**Net spin moments per atom of crystals that contain oxygen**

Calculated net spin moments per atom are tabulated for 8 crystals that contain oxygen. Calculations were done with PW91 in SIESTA 5.4.2. The crystal structures had been relaxed with a different method, PBE, before these calculations. The mean atomic mass column is fixed by composition and is not a result of the calculations.

```
crystal     structure  mean atomic mass (u)  net moment per atom (μB)
ZnCuSn2O6          Cm                  46.2                      0.10
MnFeP2O6           R3                  26.9                      0.10
MnFeAs2O6         R3m                  35.7                      0.10
NbRuPb2O6      P4/mmm                  70.4                      0.11
TiVO4           I-4m2                  27.1                      0.17
NaLiTiCoO4         Cm                  25.1                      0.38
MnNiO3            R-3                  32.3                      1.00
MgCdCo4O6        P3m1                  39.0                      1.00
```

The mean atomic mass and the net spin moment per atom vary independently of each other in this set, as far as can be seen.